# Computed change in volume per atom and distance to the site's neighbours of point defects in crystals that contain arsenic

VASP 6.6.1 calculations at the r2SCAN level provide the change in volume per atom and distance to the site's neighbours listed here for 8 point defects in crystals that contain arsenic.

```
crystal,crystal structure,defect,change in volume (%),mean distance to neighbours (Å)
Ga2AsP,Cm,8.33% Sn,3.1,2.58
AlIn4As3P2,R3m,"Zn-doped, cell of 30 atoms",-1.8,2.45
AlGa2As3,P3m1,"Pb-doped, cell of 24 atoms",4.0,2.72
CdGeAs2,Aem2,12.5% Sb,1.7,2.67
PdAs2,Pa-3,"Cu-doped, cell of 24 atoms",-0.4,2.49
GaIn7As8,Pmm2,"Se-doped, cell of 32 atoms",1.3,2.70
AlAs,wurtzite,25% Ge,2.3,2.48
Ga3SbAs2,P3m1,"Si-doped, cell of 36 atoms",-1.9,2.38
```

- Where the distance to the site's neighbours is larger, the change in volume per atom tends to be larger too.
- Se-doped GaIn7As8 and Ga2AsP with 8.33% Sn go against this tendency. The distance to the site's neighbours of Se-doped GaIn7As8 is larger (2.70 Å against 2.58 Å), but its change in volume per atom is smaller (1.3 % against 3.1 %).
- Change in volume per atom ranges from -1.9 % for Si-doped Ga3SbAs2 to 4.0 % for Pb-doped AlGa2As3.